**Crystals of the NiAs type: minimum optical phonon frequency, maximum zone-centre phonon frequency without LO shift and lattice parameter a**

PBE calculations in CP2K give the minimum optical phonon frequency, maximum zone-centre phonon frequency without LO shift and lattice parameter a of the 13 crystals of the NiAs type listed here.

| crystal | min. optical phonon at Γ (cm⁻¹) | max. phonon at Γ, no LO shift (cm⁻¹) | a (Å) |
|---|---|---|---|
| ScTe | 117.4 | 218.18 | 4.1328 |
| ZnAu | 69.1 | 177.65 | 4.0301 |
| TiN | 232.7 | 692.33 | 2.9771 |
| NbAs | 181.0 | 248.08 | 3.4106 |
| PtSn | 69.7 | 176.94 | 4.2160 |
| VN | 242.9 | 695.15 | 2.7545 |
| PbTe | -36.9 | 101.30 | 4.5686 |
| LiAu | 76.5 | 333.41 | 4.0242 |
| ZrN | 172.6 | 634.18 | 3.2045 |
| PtBi | 67.7 | 161.09 | 4.4654 |
| CdAu | 75.7 | 164.96 | 4.4086 |
| ZnPt | 42.9 | 194.37 | 3.8204 |
| TaN | 116.3 | 655.77 | 2.9082 |

Maximum zone-centre phonon frequency without LO shift and lattice parameter a tend to move in opposite directions, a higher maximum zone-centre phonon frequency without LO shift mostly paired with a smaller lattice parameter a. Exceptions exist. For ScTe, the maximum zone-centre phonon frequency without LO shift is 218.18 cm⁻¹ and the lattice parameter a 4.1328 Å, for ZnAu they are 177.65 cm⁻¹ and 4.0301 Å, so the maximum zone-centre phonon frequency without LO shift of ScTe is higher while its lattice parameter a is larger. The table lists imaginary phonon frequencies as negative numbers, and any such value shows that the structure is unstable in this form.